Transverse speeds of sound computed for crystals of space group Pmm2

What follows are calculated transverse speeds of sound for 9 crystals of space group Pmm2. I did the calculations in MACE at the MACE-MPA-0+D3(BJ) level. The mean atomic mass I list is simply worked out from the formula of each crystal.

\begin{tabular}{lrr}
\hline
crystal & transverse speed of sound (km/s) & mean atomic mass (u) \\
\hline
BaSrZrTiO6 & 3.8 & 46 \\
SrSn2PbO6 & 3.2 & 63 \\
BaHf2PbO6 & 3.0 & 80 \\
Al2Ga4Sb3P3 & 2.7 & 66 \\
Zn2Cd2GePbO8 & 2.4 & 55 \\
Al2In2Sb3P & 2.1 & 85 \\
Al3In3Sb5As & 2.0 & 92 \\
Al2In2Bi3P & 1.5 & 118 \\
ZnCdHg2Te4 & 1.4 & 136 \\
\hline
\end{tabular}

There is a loose tendency for crystals with a higher transverse speed of sound to have a lower mean atomic mass. I'd point out BaHf2PbO6 and Zn2Cd2GePbO8 as a counterexample. BaHf2PbO6 has a transverse speed of sound of 3.0 km/s and Zn2Cd2GePbO8 one of 2.4 km/s, while their mean atomic masses are 80 u and 55 u, so the mean atomic mass of BaHf2PbO6 is higher. For the 4 crystals that contain oxygen I get a mean transverse speed of sound of 3.1 km/s, against 1.9 km/s for all the others.